The table below lists the work function and density of states near the Fermi level of 9 films that contain copper, all calculated with PBE in SIESTA 5.4.2. The structures entering these calculations come from an earlier relaxation with LDA.

| crystal | crystal structure | film | work function (eV) | DOS within 0.2 eV of the Fermi level (states/eV per atom) |
|---|---|---|---|---|
| Ni2CuPt2Ir(001) | – | 12 Å, Ir at the surface | 5.4 | 1.399 |
| CuPt(10-11) | R-3m | 6.9 Å | 5.3 | 0.823 |
| CuSe2(001) | Pa-3 | 9.0 Å | 5.1 | 0.648 |
| InNiCu(11-20) | P3m1 | 8.4 Å | 4.3 | 0.534 |
| CuSn(10-10) | NiAs type | 14.1 Å | 4.2 | 0.413 |
| Al4CuRu(11-20) | R-3m | 6.1 Å | 4.1 | 0.618 |
| TiNiCu(110) | I4mm | 4.3 Å | 4.1 | 0.857 |
| Co4Cu(001) | Immm | 18.2 Å | 4.0 | 0.991 |
| Ti3AlCu2(010) | Pmmn | 16.7 Å | 3.3 | 0.782 |

Knowing the density of states near the Fermi level of a crystal here tells you little about its work function, since the two show no clear connection. The work function is largest for Ni2CuPt2Ir(001), at 5.4 eV, and smallest for Ti3AlCu2(010), at 3.3 eV.